**Calculated values of defect formation energy and density of states near the Fermi level for point defects in crystals that contain sulfur**

Using r2SCAN+D3(BJ) in VASP, we calculate the defect formation energy and density of states near the Fermi level for each of 18 point defects in crystals that contain sulfur. The table shows the values.

| crystal | crystal structure | defect | defect formation energy (eV) | DOS within 0.4 eV of the Fermi level (states/eV per atom) |
|---|---|---|---|---|
| TiWSe2S2 | P-6m2 | S vacancy, cell of 23 atoms | 1.503 | 0.241 |
| Zr3PtTe4S4 | Pm | Zr vacancy (site 2 of 3), cell of 23 atoms | 6.008 | 0.261 |
| TaSnS4 | P-3m1 | Sn-on-S antisite (next to 3 Ta), cell of 24 atoms | 3.034 | 0.300 |
| Nb2Sn2SeS7 | P3m1 | Nb vacancy (next to 3 S and 3 Se), cell of 35 atoms | 4.423 | 0.256 |
| NbMoSe2S2 | P3m1 | Se vacancy (site 1 of 4), cell of 35 atoms | 3.229 | 0.426 |
| PtSeS | P-3m1 | Se-on-S antisite, cell of 24 atoms | 0.045 | 0.123 |
| TiNbS4 | P-6m2 | Ti-on-Nb antisite, cell of 24 atoms | -0.248 | 0.400 |
| HfNbS4 | P-3m1 | Li interstitial, cell of 25 atoms | -2.063 | 0.374 |
| TaWMo2S8 | Imm2 | Mo vacancy, cell of 23 atoms | 6.538 | 0.356 |
| TaMo3S8 | Pmm2 | O interstitial, cell of 25 atoms | -0.142 | 0.205 |
| TaWMoS6 | P3m1 | S-on-W antisite, cell of 36 atoms | 6.454 | 0.333 |
| NbWS4 | Pmma | W vacancy, cell of 23 atoms | 4.825 | 0.325 |
| VMoSe2S2 | P-6m2 | V-on-Mo antisite, cell of 24 atoms | 0.141 | 0.395 |
| Hf2Te3S | C2/m | S vacancy, cell of 35 atoms | 4.212 | 0.303 |
| NbW3S8 | Pmm2 | Li interstitial, cell of 25 atoms | -2.159 | 0.126 |
| TiMoSe2S2 | P3m1 | F interstitial, cell of 25 atoms | -2.508 | 0.212 |
| NbSnS4 | P3m1 | Sn interstitial, cell of 25 atoms | 0.599 | 0.292 |
| HfTaTe2S2 | P3m1 | Ta interstitial, cell of 25 atoms | 0.409 | 0.344 |

No clear tendency connects density of states near the Fermi level and defect formation energy in the table. The defect formation energy is highest for the Mo vacancy in TaWMo2S8, at 6.538 eV, and lowest for the F interstitial in TiMoSe2S2, at -2.508 eV.

Each defect is neutral, and its energy counts atoms exchanged with the pure elements.